The following table gives the calculated minimum direct gap, ionisation energy and electron affinity for each of 13 films with (11-20) faces. All values were obtained with HSEsol in the unnamed code. It should be mentioned that the crystal structures had been relaxed with PBEsol before these values were calculated.

```json
[
  {"crystal": "Al2TeC(11-20)", "crystal structure": "R3m", "film": "12.7 Å", "minimum direct gap (eV)": 1.151, "ionisation energy (eV)": 4.9, "electron affinity (eV)": 3.9},
  {"crystal": "CuScO2(11-20)", "crystal structure": "P6_3/mmc", "film": "6.4 Å", "minimum direct gap (eV)": 3.483, "ionisation energy (eV)": 5.0, "electron affinity (eV)": 1.5},
  {"crystal": "InAlN2(11-20)", "crystal structure": "R-3m", "film": "6.2 Å", "minimum direct gap (eV)": 0.356, "ionisation energy (eV)": 5.0, "electron affinity (eV)": 4.7},
  {"crystal": "Al3InSb3As(11-20)", "crystal structure": "R3m", "film": "17.3 Å", "minimum direct gap (eV)": 0.901, "ionisation energy (eV)": 5.1, "electron affinity (eV)": 4.2},
  {"crystal": "Pb5TeSeS3(11-20)", "crystal structure": "R3m", "film": "4.3 Å", "minimum direct gap (eV)": 2.125, "ionisation energy (eV)": 5.1, "electron affinity (eV)": 3.1},
  {"crystal": "Mg3ZnO4(11-20)", "crystal structure": "R-3m", "film": "4.5 Å", "minimum direct gap (eV)": 2.103, "ionisation energy (eV)": 5.2, "electron affinity (eV)": 3.1},
  {"crystal": "AlInSbAs(11-20)", "crystal structure": "P3m1", "film": "8.6 Å", "minimum direct gap (eV)": 1.788, "ionisation energy (eV)": 5.5, "electron affinity (eV)": 3.7},
  {"crystal": "InAgO2(11-20)", "crystal structure": "R-3m", "film": "8.2 Å", "minimum direct gap (eV)": 1.656, "ionisation energy (eV)": 5.8, "electron affinity (eV)": 4.1},
  {"crystal": "GaAlP2(11-20)", "crystal structure": "R3m", "film": "11.6 Å", "minimum direct gap (eV)": 2.325, "ionisation energy (eV)": 6.0, "electron affinity (eV)": 4.3},
  {"crystal": "GaAlN2(11-20)", "crystal structure": "R3m", "film": "6.3 Å", "minimum direct gap (eV)": 3.360, "ionisation energy (eV)": 6.6, "electron affinity (eV)": 3.3},
  {"crystal": "Zn3Hg2S5(11-20)", "crystal structure": "R3m", "film": "5.9 Å", "minimum direct gap (eV)": 2.720, "ionisation energy (eV)": 6.6, "electron affinity (eV)": 3.9},
  {"crystal": "Mg2Zn2CdS5(11-20)", "crystal structure": "R3m", "film": "3.9 Å", "minimum direct gap (eV)": 3.615, "ionisation energy (eV)": 6.8, "electron affinity (eV)": 3.2},
  {"crystal": "Mg2Zn3S5(11-20)", "crystal structure": "R3m", "film": "7.7 Å", "minimum direct gap (eV)": 3.901, "ionisation energy (eV)": 6.9, "electron affinity (eV)": 3.0}
]
```

The minimum direct gap and the electron affinity tend to move in opposite directions: where the minimum direct gap is larger, the electron affinity is mostly smaller. Consider, as a counterexample, GaAlP2(11-20) and Al2TeC(11-20). The minimum direct gap is 2.325 eV for GaAlP2(11-20) and 1.151 eV for Al2TeC(11-20), whereas the electron affinity is 4.3 eV and 3.9 eV, so the electron affinity of GaAlP2(11-20) is larger despite its larger minimum direct gap. If we separate the 4 crystals that contain indium from the rest, we find a mean minimum direct gap of 1.175 eV for them and of 2.754 eV for the others. The minimum direct gap ranges from 0.356 eV for InAlN2(11-20) to 3.901 eV for Mg2Zn3S5(11-20).